Crystals of space group I-4m2 that contain copper: lattice parameter c and product of resistivity and mean free path

For 13 crystals of space group I-4m2 that contain copper we give the lattice parameter c and product of resistivity and mean free path. All values were computed with PBEsol using VASP.

| crystal | c (Å) | resistivity × mean free path (×10⁻¹⁶ Ω m²) |
|---|---|---|
| CoNi2Cu | 7.08 | 6.9 |
| CoNiCu2 | 6.97 | 7.3 |
| CoCuPt2 | 7.68 | 8.5 |
| AlCu2Pt | 7.36 | 9.1 |
| CoNiCuMo | 7.41 | 9.4 |
| Cu2AgPt | 7.75 | 9.4 |
| AlCoNiCu | 6.91 | 10.1 |
| SrCuPdGe2 | 10.11 | 11.9 |
| CuAg2Sn | 7.93 | 12.3 |
| Cu2AgRu | 7.62 | 13.6 |
| SrCuAgGe2 | 10.41 | 13.6 |
| SrCuAuGe2 | 10.36 | 13.7 |
| SrZnCuGe2 | 10.49 | 18.4 |

The product of resistivity and mean free path and the lattice parameter c tend to rise together. Compare AlCoNiCu with CoCuPt2: the product of resistivity and mean free path is 10.1 ×10⁻¹⁶ Ω m² and 8.5 ×10⁻¹⁶ Ω m² respectively, so AlCoNiCu has the larger product of resistivity and mean free path, yet its lattice parameter c is smaller (6.91 Å against 7.68 Å). Cu2AgRu and SrCuAuGe2 have nearly the same product of resistivity and mean free path (13.6 ×10⁻¹⁶ Ω m² and 13.7 ×10⁻¹⁶ Ω m²) but clearly different lattice parameters c (7.62 Å and 10.36 Å).